The following table holds calculated maximum zone-centre phonon frequency without LO shift, elastic constant C12 and Debye temperature for 16 crystals of space group P-3m1. The calculations used PET-OMAD-S and were run in UPET 0.3.1.

```
crystal    max. phonon at Γ, no LO shift (cm⁻¹)  C12 (GPa)  elastic Debye temperature (K)
ZnPb2Te3                                 125.97      41.63                            134
GaIn2Se3                                 137.26      37.78                            206
AlIn2As3                                 206.81      42.68                            255
ZnSn2S3                                  257.49      53.82                            258
Y3Mg2Zn                                  238.87      30.34                            269
Al3Pt2                                   345.06     105.06                            369
Li13Ge5                                  414.71      15.36                            404
Hf2MoN3                                  584.86     258.20                            405
YIn2N3                                   553.67     108.02                            477
Hf4Mo2CN5                                678.02     176.42                            485
Ta5NbC6                                  695.92     179.73                            500
Hf3CN2                                   629.01     134.05                            506
Si3C                                     731.28      81.37                            587
HfMo3N4                                  598.66     197.85                            631
Zr3CN2                                   595.86     127.30                            644
Ti3CN2                                   676.31     140.35                            891
```

- On the whole, a higher Debye temperature goes with a higher maximum zone-centre phonon frequency without LO shift.
- Zr3CN2 and Hf4Mo2CN5 go against this tendency: Zr3CN2 has the higher Debye temperature of the two (644 K against 485 K), yet its maximum zone-centre phonon frequency without LO shift, 595.86 cm⁻¹, is lower than that of Hf4Mo2CN5, 678.02 cm⁻¹.
- Likewise, HfMo3N4 has the higher Debye temperature when compared with Ta5NbC6 (631 K against 500 K), but the maximum zone-centre phonon frequency without LO shift of HfMo3N4, 598.66 cm⁻¹, is lower than that of Ta5NbC6, 695.92 cm⁻¹.
- One element changing down its group gives the series Ti3CN2 891 K, Zr3CN2 644 K, Hf3CN2 506 K, and in it the Debye temperature falls without interruption.
- Of the crystals in the table, Ti3CN2 has the highest Debye temperature, 891 K, and ZnPb2Te3 the lowest Debye temperature, 134 K.
- Averaged over the 3 crystals that contain zinc, the Debye temperature is 220 K. Over the remaining crystals it is 489 K.